For 13 crystals of three elements, the effective hole mass and band gap were calculated with PBE, using FLEUR, and are collected in the table below. The structures used here come from an earlier relaxation with PBEsol. Unlike the other columns, the mean atomic mass comes from the formula alone and was not calculated.

| crystal | structure | hole mass (mₑ) | band gap (eV) | mean atomic mass (u) |
|---|---|---|---|---|
| Ba3Bi2O6 | I4/mmm | 0.202 | 0.386 | 84.2 |
| Mg3SbP | P3m1 | 0.258 | 0.654 | 45.1 |
| K4CdAs2 | R-3m | 1.948 | 0.707 | 59.8 |
| YGaP2 | P3m1 | 1.311 | 0.798 | 55.1 |
| TiSi2C3 | I-4m2 | 0.721 | 0.849 | 23.3 |
| TaFeSb | half-Heusler | 0.923 | 0.871 | 119.5 |
| NaCrS2 | R-3m | 2.121 | 0.999 | 34.8 |
| LiMgP | half-Heusler | 0.392 | 1.522 | 20.7 |
| Ba4S3O | Pm-3m | 1.255 | 1.526 | 82.7 |
| Zn4SeS3 | P-43m | 0.335 | 1.931 | 54.6 |
| CsPbCl3 | cubic perovskite | 0.184 | 1.937 | 89.3 |
| SrMgSe2 | R-3m | 0.359 | 2.278 | 67.5 |
| ZrHfO4 | Cmmm | 2.038 | 3.707 | 55.6 |

With 2.121 mₑ, the effective hole mass of NaCrS2 is the largest in the table. The effective hole mass of CsPbCl3, 0.184 mₑ, is the smallest. Comparing the mean atomic mass with the effective hole mass, no clear pattern appears in these data.

As is usual for PBE, these band gaps are likely smaller than measured ones.